### Crystals that contain nickel: density of states near the Fermi level, volume per atom and formation energy

Shown below are 16 crystals that contain nickel with their density of states near the Fermi level, volume per atom and formation energy. All values were calculated with r2SCAN using the unnamed code.

```
crystal,DOS within 0.2 eV of the Fermi level (states/eV per atom),volume per atom (Å³),formation energy (eV/atom)
FeNi2Ir3 (P3m1),1.370,12.521,0.19
NbNiWMo (F-43m),1.134,15.077,0.13
NiW (P4/mmm),0.862,13.082,0.12
Ni2Ir3Ru (P3m1),1.177,13.059,0.07
InNi4Ge3 (Im-3m),0.450,13.283,0.04
In2Ni2Au (P3m1),0.502,16.848,-0.17
NiPtSi (half-Heusler),0.583,14.368,-0.18
Ni2SiGe (P2_1),0.336,11.955,-0.20
MgNi2Sn (Heusler),0.481,14.260,-0.23
CoNiSi2 (P4/mmm),0.478,10.578,-0.27
NiCuPd2Sn4 (C2/m),0.443,18.927,-0.30
Al2CoNi5 (I4/mmm),0.642,11.060,-0.37
MgNiSb (half-Heusler),0.467,18.300,-0.44
Al4Ni5Cu (P4/mmm),0.447,11.548,-0.55
NiIrSi2 (Pmn2_1),0.151,13.244,-0.64
YNi2Si2 (I4/mmm),0.583,14.796,-0.88
```

Of the crystals in the table, NiCuPd2Sn4 has the largest volume per atom at 18.927 Å³, and CoNiSi2 has the smallest, at 10.578 Å³. The volume per atom does not follow the density of states near the Fermi level in any clear way for these crystals. The density of states near the Fermi level does not settle the volume per atom, as MgNi2Sn and CoNiSi2 show. Their density of states near the Fermi level is close (0.481 states/eV per atom against 0.478 states/eV per atom), while their volume per atom is 14.260 Å³ against 10.578 Å³.